The table lists the energy above the bulk, layer spacing and mean nearest-neighbour distance of 11 sheets that contain arsenic, calculated with PBE+D3(BJ) in VASP.

| crystal | form | energy above the bulk (J/m²) | layer spacing (Å) | mean nearest-neighbour distance (Å) |
|---|---|---|---|---|
| As2S3 | 2 layers | 0.35 | 4.83 | 2.285 |
| ScCuAsCl | 3 layers | 0.42 | 7.01 | 2.461 |
| Ti2AsPCl2 | 2 layers | 0.44 | 5.90 | 2.451 |
| NbAsS4 | 2 layers | 0.45 | 5.91 | 2.392 |
| ZrTiAs2Br2 | 2 layers | 0.49 | 6.19 | 2.587 |
| ZrAsBr | 5 layers | 0.49 | 6.25 | 2.688 |
| PdPtAsI | 3 layers | 0.79 | 6.17 | 2.558 |
| IrAsI | 2 layers | 0.84 | 5.39 | 2.560 |
| RhAsI | 3 layers | 0.85 | 5.36 | 2.549 |
| ScAsTeSe2 | 3 layers | 0.94 | 9.37 | 2.715 |
| MoAsI | 2 layers | 1.17 | 6.42 | 2.632 |

The energy above the bulk ranges from 0.35 J/m² for As2S3 to 1.17 J/m² for MoAsI. On the whole, a larger mean nearest-neighbour distance goes with a higher energy above the bulk. ZrAsBr and RhAsI depart from this pattern. The mean nearest-neighbour distance is larger for ZrAsBr (2.688 Å) than for RhAsI (2.549 Å), yet the energy above the bulk of ZrAsBr, at 0.49 J/m², is lower than the 0.85 J/m² found for RhAsI. The comparison of ScCuAsCl with NbAsS4 gives one more exception. The mean nearest-neighbour distance is larger for ScCuAsCl (2.461 Å) than for NbAsS4 (2.392 Å), whereas ScCuAsCl's energy above the bulk of 0.42 J/m² is lower than the 0.45 J/m² found for NbAsS4. The mean energy above the bulk is 0.91 J/m² for the 4 crystals that contain iodine and 0.51 J/m² for the others.